The bulk modulus, estimated Vickers hardness and density of crystals that contain arsenic

For this report I calculated the bulk modulus, estimated Vickers hardness and density of 9 crystals that contain arsenic, using PET-MAD-S 1.6 in UPET, and the results are gathered in the table below. It should be remembered that these calculations cannot tell us whether every one of these crystals can be made. Some are known only on paper.

| crystal | bulk modulus (GPa) | estimated Vickers hardness (GPa) | density (g/cm³) |
|---|---|---|---|
| In3SbAs2 (I-4m2) | 51 | 3.52 | 5.6 |
| AlIn5As5P (Pm) | 59 | 4.16 | 5.2 |
| GaInAsP (P3m1) | 64 | 5.14 | 5.0 |
| Ga2SbAs (R3m) | 56 | 5.19 | 5.4 |
| Al2GaSbAs2 (P3m1) | 60 | 5.29 | 4.4 |
| In2BAsP2 (Cm) | 80 | 6.49 | 5.0 |
| Al3AsP2 (C222_1) | 75 | 6.78 | 2.8 |
| AlB3AsP3 (P3m1) | 119 | 14.11 | 3.3 |
| B4SbAs3 (P-43m) | 123 | 16.35 | 5.5 |

Crystals whose estimated Vickers hardness is higher mostly turn out to have a higher bulk modulus as well. One exception concerns Ga2SbAs and AlIn5As5P. The estimated Vickers hardness is higher for Ga2SbAs (5.19 GPa) than for AlIn5As5P (4.16 GPa), while the bulk modulus of Ga2SbAs, at 56 GPa, is lower than that of AlIn5As5P, at 59 GPa.

The mean bulk modulus is 107 GPa for the 3 crystals that contain boron and 61 GPa for all the others. The bulk modulus is highest for B4SbAs3, at 123 GPa, and lowest for In3SbAs2, at 51 GPa.